The table lists density, mean nearest-neighbour distance, maximum zone-centre phonon frequency without LO shift and minimum optical phonon frequency for 6 crystals that contain oxygen. All values were calculated with Buckingham in LAMMPS.

| crystal | structure | density (g/cm³) | mean nearest-neighbour distance (Å) | max. phonon at Γ, no LO shift (cm⁻¹) | min. optical phonon at Γ (cm⁻¹) |
|---|---|---|---|---|---|
| TiO2 | P3_221 | 2.065 | 1.8384 | 922.1 | 55.5 |
| TiO2 | C2/m | 3.704 | 1.8849 | 921.8 | 154.1 |
| TiO2 | rutile | 4.367 | 1.9271 | 869.9 | 144.3 |
| TiO2 | P4_2/mnm | 4.367 | 1.9271 | 869.9 | 144.3 |
| TiO2 | Pbcn | 4.418 | 1.9144 | 844.0 | 222.8 |
| TiO2 | I4_1/amd | 3.900 | 1.9275 | 825.3 | 225.7 |

- In most cases, the mean nearest-neighbour distance is smaller when the maximum zone-centre phonon frequency without LO shift is higher. This is a tendency, not a law.
- One exception is TiO2 (rutile) compared with TiO2 (Pbcn). The maximum zone-centre phonon frequency without LO shift of TiO2 (rutile) is higher (869.9 cm⁻¹ against 844.0 cm⁻¹). Its mean nearest-neighbour distance, 1.9271 Å, is still larger than the 1.9144 Å of TiO2 (Pbcn).
- Mean nearest-neighbour distance spans from 1.8384 Å for TiO2 (P3_221) to 1.9275 Å for TiO2 (I4_1/amd). So TiO2 (I4_1/amd) has the largest mean nearest-neighbour distance and TiO2 (P3_221) the smallest mean nearest-neighbour distance.